I used UPET with PET-MAD-S 1.6 to calculate the density and minimum optical phonon frequency of the 9 crystals that contain gallium in this table. The mean atomic mass column comes straight from the formula, not from the calculations.

| crystal | mean atomic mass (u) | density (g/cm³) | min. optical phonon at Γ (cm⁻¹) |
|---|---|---|---|
| ScGaN2 (P-4m2) | 35.7 | 4.6 | 209 |
| AlGa4P5 (Imm2) | 46.1 | 3.8 | 81 |
| Ga3InN4 (P3m1) | 47.5 | 6.4 | 79 |
| LiLaGa3 (I-4m2) | 71.0 | 6.0 | 71 |
| GaCuTeS (R3m) | 73.2 | 5.3 | 54 |
| Sc2GaB3Sb6 (P3m1) | 76.9 | 5.4 | -28 |
| SrGa2In2 (Imm2) | 91.3 | 6.1 | 22 |
| GaInTeSe (P3m1) | 97.8 | 5.1 | 53 |
| GaIn3Sb4 (Pmm2) | 112.7 | 5.6 | 44 |

- ScGaN2 has the highest minimum optical phonon frequency in the table, 209 cm⁻¹, and Sc2GaB3Sb6 has the lowest minimum optical phonon frequency, -28 cm⁻¹.
- As a rule in this table, a higher mean atomic mass goes together with a lower minimum optical phonon frequency.
- One pair that does not fit is GaInTeSe (mean atomic mass 97.8 u, minimum optical phonon frequency 53 cm⁻¹) and Sc2GaB3Sb6 (mean atomic mass 76.9 u, minimum optical phonon frequency -28 cm⁻¹). The mean atomic mass of GaInTeSe is higher, and still its minimum optical phonon frequency is higher.

Where the table shows a phonon frequency below zero, the frequency is in fact imaginary, so the structure would not stay in this form.